### Computed density of states near the Fermi level and formation energy of crystals of space group Imm2

This table lists the density of states near the Fermi level and formation energy of 19 crystals of space group Imm2, as calculated with r2SCAN in GPAW 26.7.0. Mean atomic masses in the table follow from the formulas and are not results of the calculations.

| crystal | DOS within 0.2 eV of the Fermi level (states/eV per atom) | mean atomic mass (u) | formation energy (eV/atom) |
|---|---|---|---|
| ZrTiNbN3 | 0.377 | 46 | −1.65 |
| HfTi2CN2 | 0.360 | 52 | −1.64 |
| TiVWN3 | 0.578 | 54 | −0.99 |
| Zr2TaNb2N5 | 0.376 | 62 | −1.43 |
| HfNb3N4 | 0.335 | 64 | −1.44 |
| TaNb3N4 | 0.062 | 64 | −1.34 |
| GeSnC | 0.303 | 68 | 0.61 |
| ZrHfTaNb2N5 | 0.362 | 71 | −1.42 |
| TiTa2W2C5 | 0.396 | 84 | −0.46 |
| ZrTa2W2C5 | 0.392 | 88 | −0.43 |
| In2GeTe2S2 | 0.243 | 89 | −0.29 |
| HfTa2W2C5 | 0.386 | 97 | −0.44 |
| BiP3Te4Se2 | 0.459 | 97 | 0.23 |
| SbAsTe2Se | 0.501 | 106 | 0.11 |
| Hf2GeC | 0.671 | 110 | −0.19 |
| Ag3Sn | 0.270 | 111 | 0.06 |
| PtGe2Te2Se | 0.230 | 112 | −0.02 |
| BiSbTe2Se | 0.600 | 133 | −0.02 |
| Au2GeTe3 | 0.211 | 142 | −0.04 |

Density of states near the Fermi level ranges from 0.062 states/eV per atom for TaNb3N4 to 0.671 states/eV per atom for Hf2GeC. In these data, formation energy and density of states near the Fermi level do not appear to be related in any clear way. The series TiTa2W2C5 0.396 states/eV per atom, ZrTa2W2C5 0.392 states/eV per atom, HfTa2W2C5 0.386 states/eV per atom changes one element down a group, and each step lowers the density of states near the Fermi level.